**Calculated maximum zone-centre phonon frequency without LO shift and density of crystals that contain titanium**

We calculated the maximum zone-centre phonon frequency without LO shift and density of 12 crystals that contain titanium with PET-OMat-S+D3(BJ) as implemented in UPET, and the table that follows reports the values obtained. The column giving the mean atomic mass is determined by the formula of each crystal rather than by the calculations.

<table>
<tr><th>crystal</th><th>structure</th><th>max. phonon at Γ, no LO shift (cm⁻¹)</th><th>mean atomic mass (u)</th><th>density (g/cm³)</th></tr>
<tr><td>Ti3GeO8</td><td>P312</td><td>1006</td><td>28.7</td><td>2.2</td></tr>
<tr><td>TiPbCl6</td><td>R3</td><td>316</td><td>58.5</td><td>3.5</td></tr>
<tr><td>Ti2NbVO8</td><td>Cm</td><td>850</td><td>30.6</td><td>4.0</td></tr>
<tr><td>TiWO5</td><td>I4mm</td><td>991</td><td>44.5</td><td>4.2</td></tr>
<tr><td>ZrTiSe2S2</td><td>P3m1</td><td>338</td><td>60.2</td><td>4.7</td></tr>
<tr><td>Ti2Sn3Se5S5</td><td>Cm</td><td>356</td><td>67.1</td><td>5.0</td></tr>
<tr><td>TiSn2Se3S3</td><td>P3m1</td><td>335</td><td>68.7</td><td>5.0</td></tr>
<tr><td>TiZnO3</td><td>Pna2_1</td><td>758</td><td>32.2</td><td>5.3</td></tr>
<tr><td>TiZnWO6</td><td>Cm</td><td>873</td><td>43.7</td><td>6.0</td></tr>
<tr><td>Ba2ZrTiO6</td><td>Fm-3m</td><td>765</td><td>51.0</td><td>6.1</td></tr>
<tr><td>TiPtSnSe6</td><td>Cm</td><td>321</td><td>92.8</td><td>7.0</td></tr>
<tr><td>PbTiO3</td><td>cubic perovskite</td><td>480</td><td>60.6</td><td>8.2</td></tr>
</table>

At the upper end of the maximum zone-centre phonon frequency without LO shift values stands Ti3GeO8 with 1006 cm⁻¹, and at the lower end stands TiPbCl6 with 316 cm⁻¹. The maximum zone-centre phonon frequency without LO shift and the mean atomic mass broadly move in opposite directions, so that crystals whose maximum zone-centre phonon frequency without LO shift is higher usually have a lower mean atomic mass.

One pair that departs from this trend is Ti2Sn3Se5S5 and TiPbCl6. Although the maximum zone-centre phonon frequency without LO shift of Ti2Sn3Se5S5 is higher (356 cm⁻¹ compared with 316 cm⁻¹), its mean atomic mass of 67.1 u is higher than the 58.5 u found for TiPbCl6. A close match in maximum zone-centre phonon frequency without LO shift between TiPbCl6 and TiPtSnSe6, 316 cm⁻¹ compared with 321 cm⁻¹, does not carry over to the mean atomic mass, which is 58.5 u for the former and 92.8 u for the latter. Splitting the table into the 7 crystals that contain oxygen and the rest, we obtain mean maximum zone-centre phonon frequency without LO shift values of 818 cm⁻¹ and 333 cm⁻¹, respectively.